**Data memo: work function, density of states near the Fermi level and mean nearest-neighbour distance of films with (001) faces**

Scope: 8 films with (001) faces. Quantities: work function, density of states near the Fermi level and mean nearest-neighbour distance. Method: PBEsol, run in VASP.

| crystal | crystal structure | film | work function (eV) | DOS within 0.2 eV of the Fermi level (states/eV per atom) | mean nearest-neighbour distance (Å) |
|---|---|---|---|---|---|
| Li(001) | fcc | 4.3 Å | 3.4 | 0.617 | 3.0358 |
| Fe2As(001) | P4/nmm | 11.6 Å | 4.0 | 0.861 | 2.3845 |
| Ta(001) | – | 13 Å, Ta at the surface | 3.9 | 0.962 | 2.7813 |
| TaAg(001) | P4/nmm | 12.1 Å | 4.7 | 1.250 | 2.7778 |
| IrMo(001) | Pmma | 4.8 Å | 5.3 | 1.099 | 2.6387 |
| Ti2Zn(001) | I4/mmm | 5.4 Å | 4.1 | 2.581 | 2.6873 |
| TiTa2C3(001) | I4/mmm | 13.2 Å | 3.7 | 0.324 | 2.1281 |
| TiCu2(001) | Cmcm | 6.5 Å | 4.5 | 0.911 | 2.5482 |

The extremes of work function are 5.3 eV for IrMo(001) and 3.4 eV for Li(001). As a rule, the density of states near the Fermi level is higher for the crystals whose work function is larger. One exception is IrMo(001) against Ti2Zn(001): IrMo(001) has the larger work function (5.3 eV against 4.1 eV), yet its density of states near the Fermi level is lower (1.099 states/eV per atom against 2.581 states/eV per atom).